### Crystals that contain caesium: mean nearest-neighbour distance, band gap and Young's modulus

I calculated the mean nearest-neighbour distance, band gap and Young's modulus of 10 crystals that contain caesium with PBE, using GPAW 26.7.0, and the table lists the results. The mean atomic mass in the table is not a result of the calculations. It follows directly from the formula.

\begin{tabular}{lrrrrr}
\hline
crystal & structure & mean nearest-neighbour distance (Å) & band gap (eV) & mean atomic mass (u) & Young's modulus (GPa) \\
\hline
Cs2TeI6 & Fm-3m & 3.26 & 1.4 & 128 & 9 \\
Cs3Br2Cl & P-6m2 & 3.63 & 4.3 & 99 & 13 \\
CsBaBr2Cl & P4/mmm & 3.35 & 4.1 & 93 & 17 \\
Cs5RbBr6 & P2/m & 3.75 & 4.2 & 102 & 17 \\
Cs2BrCl & P4mm & 3.71 & 4.4 & 95 & 18 \\
Cs5RbCl6 & P2/m & 3.57 & 5.0 & 80 & 20 \\
CsCdIF2 & Pmmm & 2.66 & 2.2 & 82 & 29 \\
Cs2NaYF6 & Fm-3m & 2.42 & 6.9 & 49 & 41 \\
CsSrF3 & cubic perovskite & 2.61 & 6.2 & 56 & 50 \\
CsCdF3 & cubic perovskite & 2.46 & 3.2 & 60 & 63 \\
\hline
\end{tabular}

Of the crystals listed, CsCdF3 has the highest Young's modulus, 63 GPa, and Cs2TeI6 the lowest, 9 GPa. A higher mean atomic mass mostly goes with a lower Young's modulus in this table. Compare CsCdF3 and Cs2NaYF6. Although the mean atomic mass of CsCdF3 (60 u) is higher than that of Cs2NaYF6 (49 u), the Young's modulus of CsCdF3 (63 GPa) is higher than that of Cs2NaYF6 (41 GPa). Taking only the 4 crystals that contain fluorine, I get a mean Young's modulus of 46 GPa. For the rest the mean is 16 GPa. These calculations say nothing about whether each crystal can be made. Some of them exist only on paper.